**Comparing elastic constant C11 and Young's modulus across crystals that contain nitrogen**

The elastic constant C11 and Young's modulus shown below were not measured but calculated, with PET-OMAD-S in UPET, for 10 crystals that contain nitrogen.

| crystal | C11 (GPa) | Young's modulus (GPa) |
|---|---|---|
| TaVN2 (P321) | 484.9 | 423 |
| HfVN2 (P-6m2) | 489.6 | 364 |
| MoN (WC type) | 490.1 | 328 |
| YSc4In2N7 (R3m) | 363.2 | 284 |
| Sc3GaIn3N7 (R3m) | 351.7 | 280 |
| Ge3N4 (P6_3/m) | 293.0 | 208 |
| Ti4ZnSnN2 (P-6m2) | 247.9 | 199 |
| Al2GaPN2 (P3m1) | 212.6 | 167 |
| ScIn2N3 (P3m1) | 216.2 | 126 |
| In5AsP2N2 (I-4m2) | 141.6 | 87 |

If we sort the table by Young's modulus, TaVN2 comes out on top with 423 GPa, and In5AsP2N2 sits at the bottom with 87 GPa. The Young's modulus and the elastic constant C11 generally go up together here: where the Young's modulus is higher, the elastic constant C11 is usually higher too. Not every pair follows the trend, however. TaVN2 has a higher Young's modulus than MoN, with 423 GPa compared with 328 GPa, but its elastic constant C11 of 484.9 GPa is lower than the 490.1 GPa of MoN.